We calculated the mean nearest-neighbour distance and bulk modulus of 9 crystals of two elements with MACE-MPA-0. The calculations were run in MACE 0.3.16, and the results are collected in the table below.

| crystal | mean nearest-neighbour distance (Å) | bulk modulus (GPa) |
|---|---|---|
| Si3N4 (P31c) | 1.738 | 222.82 |
| V2O3 (R-3c) | 2.015 | 189.61 |
| RuGe2 (Cmce) | 2.568 | 136.58 |
| NbCo3 (Cu3Au type) | 2.581 | 235.32 |
| Al6Co (C2/m) | 2.583 | 103.10 |
| Co3Ag (I4/mmm) | 2.618 | 165.89 |
| WMo (Cmme) | 2.735 | 341.22 |
| PdMo3 (Cu3Au type) | 2.806 | 236.91 |
| MgGa3 (Cu3Au type) | 2.979 | 46.57 |

The mean nearest-neighbour distance ranges from 1.738 Å for Si3N4 to 2.979 Å for MgGa3. In this table the bulk modulus and the mean nearest-neighbour distance show no clear relation to each other.